Minimum direct gap and effective hole mass of crystals of space group I-4m2 from calculation

The following table gives minimum direct gap and effective hole mass for 14 crystals of space group I-4m2. The values were obtained with r2SCAN, as implemented in GPAW. The geometries were taken from an earlier relaxation with PBEsol. Only the chemical formula is needed for the mean atomic mass, so it is not a result of the calculations.

```
crystal     mean atomic mass (u)  minimum direct gap (eV)  hole mass (mₑ)
YTaO4                      55.64                      3.6           2.812
Al2GaAsP2                  43.43                      2.1           0.284
Al2Ga5InN8                 39.34                      2.3           0.495
ScTaO4                     48.32                      3.5           1.804
AlGa2As3                   65.20                      1.4           0.173
HfTiO4                     48.39                      3.0           2.501
Ga2InP3                    57.86                      1.7           0.218
TiGeO4                     30.75                      3.1           1.936
In3As2P                    87.55                      0.4           0.077
AlGa2Sb3                   88.62                      0.8           0.116
AlGa2As2P                  57.87                      1.8           0.208
Al3As2P                    43.63                      2.2           0.298
AlGa2N3                    34.74                      3.1           0.526
Al2InP3                    43.62                      2.1           0.314
```

In this set, In3As2P has the smallest minimum direct gap, 0.4 eV, and YTaO4 the largest, 3.6 eV. The effective hole mass and the minimum direct gap tend to rise together: a larger effective hole mass usually comes with a larger minimum direct gap. HfTiO4 does not follow this tendency: its effective hole mass is larger than that of ScTaO4 (2.501 mₑ compared with 1.804 mₑ), yet its minimum direct gap is smaller (3.0 eV compared with 3.5 eV). Of the crystals in the table, 4 contain oxygen. Their mean minimum direct gap is 3.3 eV, while the others average 1.8 eV.